Results for crystals that contain calcium: electronic permittivity and mean nearest-neighbour distance

For 9 crystals that contain calcium, the electronic permittivity and mean nearest-neighbour distance were calculated with r2SCAN+D3(BJ)-ATM, using the unnamed code, and the results are collected in the table. Unlike the other columns, the mean atomic mass needs no calculation. It is fixed by the chemical formula.

```
crystal,electronic relative permittivity,mean nearest-neighbour distance (Å),mean atomic mass (u)
CaC2 (C2/m),3.693,1.6844,21.37
CaAlNO (Pmc2_1),3.922,1.9350,24.27
CaTiO3 (P4mm),5.037,1.9793,27.19
CaO (rock salt),3.526,2.3895,28.04
SrCaTi2O6 (R3),4.351,1.9782,31.94
CaAlAsO (P6_3mc),5.793,2.0705,39.50
Ca2ScTaO6 (Fm-3m),4.303,2.1393,40.21
CaSe (rock salt),5.114,2.9516,59.52
CaTe (rock salt),5.937,3.1713,83.84
```

The electronic permittivity and the mean atomic mass move mostly in the same direction: a higher electronic permittivity usually goes with a higher mean atomic mass. CaAlNO and CaO go against this tendency: CaAlNO has the higher electronic permittivity (3.922 against 3.526), yet its mean atomic mass is lower, 24.27 u against 28.04 u. Close agreement in electronic permittivity between CaTiO3 and CaSe, at 5.037 and 5.114, is not matched in mean atomic mass, which comes to 27.19 u and 59.52 u respectively.

The calculations describe each crystal as given, but they do not tell whether all of them can be made. Some of them exist only on paper.